## A worked example: volume per atom and density in crystals of four elements

Here we look at 8 crystals of four elements. For each one, the volume per atom and density were computed with PBEsol, using VASP, and the results are collected in the table.

| crystal | structure | volume per atom (Å³) | density (g/cm³) |
|---|---|---|---|
| Cs3Sn2PbI9 | P-3m1 | 46.972 | 4.7 |
| LaLuMgSe4 | I4mm | 24.733 | 6.3 |
| GaSbAsN | P3m1 | 19.368 | 6.0 |
| TaNb2AsP2 | Cm | 16.040 | 8.7 |
| ScGaIn2N4 | Pm | 14.100 | 5.9 |
| CuAgIrRu | P3m1 | 13.988 | 13.8 |
| Hf3Co2RuB3 | Amm2 | 11.886 | 12.2 |
| FeCoNiCu | Pmm2 | 10.798 | 9.1 |

In this table, density and volume per atom tend to pull against each other, with a higher density in most cases pairing with a smaller volume per atom. The trend breaks for LaLuMgSe4 and ScGaIn2N4: LaLuMgSe4 has a higher density (6.3 g/cm³, against 5.9 g/cm³ for ScGaIn2N4), but the volume per atom of LaLuMgSe4 is larger, at 24.733 Å³ against 14.100 Å³. Why is LaLuMgSe4 denser than ScGaIn2N4 when its atoms take up more room? The answer is atomic mass: the average atom in LaLuMgSe4 weighs 93.4 u, while in ScGaIn2N4 it weighs 50.0 u. Scanning the volume per atom column, you will find the largest value for Cs3Sn2PbI9, at 46.972 Å³, and the smallest for FeCoNiCu, at 10.798 Å³.